### Computed band gap and formation energy for crystals of space group Cm that contain selenium

For 7 crystals of space group Cm that contain selenium, the band gap and formation energy given below were calculated at the PBE level using GPAW 26.7.0. The mean atomic mass column follows from the formulas and is not an outcome of the calculations.

| crystal | mean atomic mass (u) | band gap (eV) | formation energy (eV/atom) |
|---|---|---|---|
| SbAs3Te5Se | 106.3 | 0.21 | −0.0381 |
| Ge2SnTe2Se | 99.7 | 0.25 | −0.1839 |
| Pb2TeSe | 155.2 | 0.29 | −0.4323 |
| MgSn4Te2Se3 | 99.1 | 0.21 | −0.4717 |
| Be2TeSe | 56.1 | 2.16 | −0.5575 |
| Mg4ZnHg3Te6Se2 | 105.5 | 0.68 | −0.6085 |
| Cd5Se2S3 | 81.6 | 0.72 | −0.6441 |

Crystals with a higher formation energy tend to have a smaller band gap. Ge2SnTe2Se and MgSn4Te2Se3 run against this tendency. The formation energy of Ge2SnTe2Se is higher (−0.1839 eV/atom against −0.4717 eV/atom), yet its band gap is larger (0.25 eV against 0.21 eV). Whether all of these crystals can be made is not addressed by calculations of this type, and some of them are purely hypothetical.